The table lists the longitudinal speed of sound and Debye temperature of 12 crystals of space group Pm that contain phosphorus, calculated with GFN1-xTB in tblite.

| crystal | longitudinal speed of sound (km/s) | elastic Debye temperature (K) |
|---|---|---|
| Al3GaP4 | 6.5 | 442.0 |
| Al2GaInP4 | 5.9 | 372.7 |
| Al8As5P3 | 5.8 | 369.5 |
| AlGaAsP | 5.4 | 351.0 |
| ScAl4Ga2InP8 | 5.8 | 349.1 |
| Al2Ga4As3P3 | 5.1 | 334.9 |
| AlGa2InAsP3 | 5.2 | 327.8 |
| AlGa2In3P6 | 5.3 | 319.3 |
| Al5Ga2InAs6P2 | 5.0 | 308.1 |
| AlGa5As5P | 4.5 | 290.0 |
| Ga4SbAs2P | 4.5 | 275.9 |
| In4AsP3 | 4.4 | 240.2 |

Of all entries, Al3GaP4 reaches the highest longitudinal speed of sound (6.5 km/s), while In4AsP3 shows the lowest (4.4 km/s). Where the Debye temperature is higher, the longitudinal speed of sound is mostly higher too. Al2Ga4As3P3 departs from this tendency: its Debye temperature is higher than that of AlGa2In3P6 (334.9 K against 319.3 K), yet its longitudinal speed of sound is lower (5.1 km/s against 5.3 km/s).